Below we give the c-axis Drude plasma energy, mean nearest-neighbour distance, product of resistivity and mean free path and c-axis phonon-limited resistivity at 300 K for 9 crystals that contain nitrogen, as calculated with r2SCAN in the unnamed plane-wave code.

```
crystal   structure  c-axis Drude plasma energy (eV)  mean nearest-neighbour distance (Å)  resistivity × mean free path (×10⁻¹⁶ Ω m²)  c-axis phonon-limited resistivity at 300 K (μΩ cm)
V2CN          P-6m2                            7.229                                 1.97                                       7.986                                                 7.8
Ti3N2          R-3m                            3.291                                 2.09                                      21.351                                                30.6
Ta3VN2         P3m1                            5.826                                 2.12                                      10.689                                                20.6
Ti3C2N        P-3m1                            4.207                                 2.13                                      13.112                                                16.7
TaWMoN3          R3                            6.487                                 2.19                                       7.425                                                29.9
Ta2NbCN2      P-6m2                            1.726                                 2.23                                      14.819                                                97.8
ZrHfN2         R-3m                            7.148                                 2.26                                       7.802                                                21.7
Hf3N2          R-3m                            4.269                                 2.27                                      20.467                                                20.3
Zr3C2N        P-3m1                            4.094                                 2.32                                      16.274                                                18.0
```

- Ti3N2 has the largest product of resistivity and mean free path in the table (21.351 ×10⁻¹⁶ Ω m²), and TaWMoN3 has the smallest product of resistivity and mean free path (7.425 ×10⁻¹⁶ Ω m²).
- The product of resistivity and mean free path and the c-axis Drude plasma energy run in opposite directions: where the product of resistivity and mean free path is larger, the c-axis Drude plasma energy is usually lower.
- One exception is V2CN: its product of resistivity and mean free path is larger than that of TaWMoN3 (7.986 ×10⁻¹⁶ Ω m² against 7.425 ×10⁻¹⁶ Ω m²), yet its c-axis Drude plasma energy is higher (7.229 eV against 6.487 eV).